Using VASP at the SCAN0 level, we obtain the band gaps for 13 crystals of three elements. The table below summarizes them. The crystal structures used here come from an earlier relaxation with r2SCAN. The formula of each crystal fixes its mean atomic mass, so this column is not a computed result.

\begin{tabular}{lrr}
\hline
crystal & band gap (eV) & mean atomic mass (u) \\
\hline
HfSiO4 (I4\_1/amd) & 8.24 & 45 \\
TiZnF6 (R-3) & 7.53 & 28 \\
LiTaO3 (R3c) & 6.42 & 47 \\
CaTiO3 (R3c) & 5.46 & 27 \\
ZrTiO4 (Pmc2\_1) & 5.45 & 34 \\
HfTiO4 (Pmc2\_1) & 5.44 & 48 \\
SrTiO3 (R3c) & 4.63 & 37 \\
MgZn3O4 (Pmmm) & 4.23 & 36 \\
NaInS2 (I-42d) & 3.97 & 50 \\
NaInSe2 (I-42d) & 3.24 & 74 \\
MgCd3O4 (Pmmm) & 2.24 & 53 \\
MgHgTe2 (I-42d) & 2.23 & 120 \\
Al3GaSb4 (R3m) & 1.89 & 80 \\
\hline
\end{tabular}

On the whole, the mean atomic mass falls as the band gap rises, although the trend admits exceptions. HfSiO4 and CaTiO3 depart from the trend. With a band gap of 8.24 eV, HfSiO4 exceeds CaTiO3 (5.46 eV), yet the mean atomic mass of HfSiO4, 45 u, is higher than that of CaTiO3, 27 u. Among these crystals, HfSiO4 has the largest band gap, 8.24 eV, and Al3GaSb4 the smallest, 1.89 eV.